### Calculated band gap and lattice parameter c for crystals of space group I-4

I ran PBEsol+D3(BJ) calculations in SIESTA on 8 crystals of space group I-4 to get their band gap and lattice parameter c. The table gives the results.

| crystal | band gap (eV) | c (Å) |
|---|---|---|
| CdCu2SnSe4 | 0.000 | 11.630 |
| Cu2ZnSnSe4 | 0.000 | 11.342 |
| Cu2HgSnSe4 | 0.000 | 11.684 |
| MgZnGe2As4 | 0.413 | 11.178 |
| BaSrAgSbO6 | 0.701 | 9.013 |
| Mg2SiPbP4 | 0.828 | 11.001 |
| HgAl2Se4 | 1.732 | 10.745 |
| Al2HgS4 | 2.487 | 10.116 |

I see the band gap and the lattice parameter c moving in opposite directions in most cases: a crystal with a larger band gap usually has a smaller lattice parameter c. HgAl2Se4 does not fit this: its band gap is larger than that of BaSrAgSbO6 (1.732 eV against 0.701 eV), yet its lattice parameter c is larger (10.745 Å against 9.013 Å).